Calculated elastic constant C44, volume per atom, Poisson's ratio and Young's modulus of crystals that contain tin

We calculated the elastic constant C44, volume per atom, Poisson's ratio and Young's modulus of 11 crystals that contain tin. The calculations used PBEsol and were run in the unnamed code.

```json
[
  {"crystal": "SiSnC2 (P3m1)", "C44 (GPa)": 92.40, "volume per atom (Å³)": 13.0, "Poisson's ratio": 0.220, "Young's modulus (GPa)": 286},
  {"crystal": "InCu6Sn (P-6m2)", "C44 (GPa)": 55.93, "volume per atom (Å³)": 13.7, "Poisson's ratio": 0.345, "Young's modulus (GPa)": 120},
  {"crystal": "MnNiSn (P6_3/mmc)", "C44 (GPa)": 40.13, "volume per atom (Å³)": 14.4, "Poisson's ratio": 0.335, "Young's modulus (GPa)": 129},
  {"crystal": "Ni2CuSn3 (R-3c)", "C44 (GPa)": 78.80, "volume per atom (Å³)": 17.2, "Poisson's ratio": 0.318, "Young's modulus (GPa)": 129},
  {"crystal": "NiSn2 (P-3m1)", "C44 (GPa)": 35.25, "volume per atom (Å³)": 19.8, "Poisson's ratio": 0.347, "Young's modulus (GPa)": 71},
  {"crystal": "ThRu2Sn2 (I4/mmm)", "C44 (GPa)": 39.08, "volume per atom (Å³)": 21.1, "Poisson's ratio": 0.404, "Young's modulus (GPa)": 82},
  {"crystal": "ScAuSn (half-Heusler)", "C44 (GPa)": 61.04, "volume per atom (Å³)": 22.1, "Poisson's ratio": 0.289, "Young's modulus (GPa)": 128},
  {"crystal": "La3SnO (Pm-3m)", "C44 (GPa)": 35.91, "volume per atom (Å³)": 24.9, "Poisson's ratio": 0.283, "Young's modulus (GPa)": 101},
  {"crystal": "Sn2TeS3 (R-3m)", "C44 (GPa)": 21.17, "volume per atom (Å³)": 25.5, "Poisson's ratio": 0.277, "Young's modulus (GPa)": 50},
  {"crystal": "GeSn (wurtzite)", "C44 (GPa)": 25.87, "volume per atom (Å³)": 28.5, "Poisson's ratio": 0.250, "Young's modulus (GPa)": 80},
  {"crystal": "MgSn2Bi2 (R-3m)", "C44 (GPa)": 27.56, "volume per atom (Å³)": 29.3, "Poisson's ratio": 0.308, "Young's modulus (GPa)": 50}
]
```

As a tendency, the Young's modulus is higher in crystals whose elastic constant C44 is higher. An exception to the trend: ScAuSn has a higher elastic constant C44 than MnNiSn (61.04 GPa against 40.13 GPa), but a lower Young's modulus (128 GPa against 129 GPa). At the top of the range in elastic constant C44 is SiSnC2, with 92.40 GPa. At the bottom is Sn2TeS3, with 21.17 GPa.